For 8 films with (001) faces that contain platinum, the table gives the density of states near the Fermi level and work function. These are calculated values, obtained with PBE in Quantum ESPRESSO.

```
crystal          crystal structure                     film  DOS within 0.2 eV of the Fermi level (states/eV per atom)  work function (eV)
Co2PtIrSi4(001)                  –   9 Å, Pt at the surface                                                       0.43                 4.8
VPt2(001)                        –  13 Å, Pt at the surface                                                       1.16                 5.2
Hf2PtSi3(001)                    –   8 Å, Pt at the surface                                                       0.71                 4.8
Al2Pd3Pt(001)                    –   7 Å, Pt at the surface                                                       0.43                 4.9
NiCu3Pt(001)                     –  13 Å, Pt at the surface                                                       0.92                 5.3
Pt(001)                        fcc                    6.0 Å                                                       1.91                 5.7
PtW(001)                      Pmma                   19.9 Å                                                       0.72                 5.1
Pt2Mo(001)                    Immm                    8.4 Å                                                       0.94                 5.4
```

There is a general tendency for a higher density of states near the Fermi level to go with a larger work function. Do not expect it to hold for every pair. A case that breaks the pattern is Hf2PtSi3(001). Its density of states near the Fermi level of 0.71 states/eV per atom is higher than the 0.43 states/eV per atom of Al2Pd3Pt(001), and yet its work function, at 4.8 eV, is smaller than the 4.9 eV of Al2Pd3Pt(001).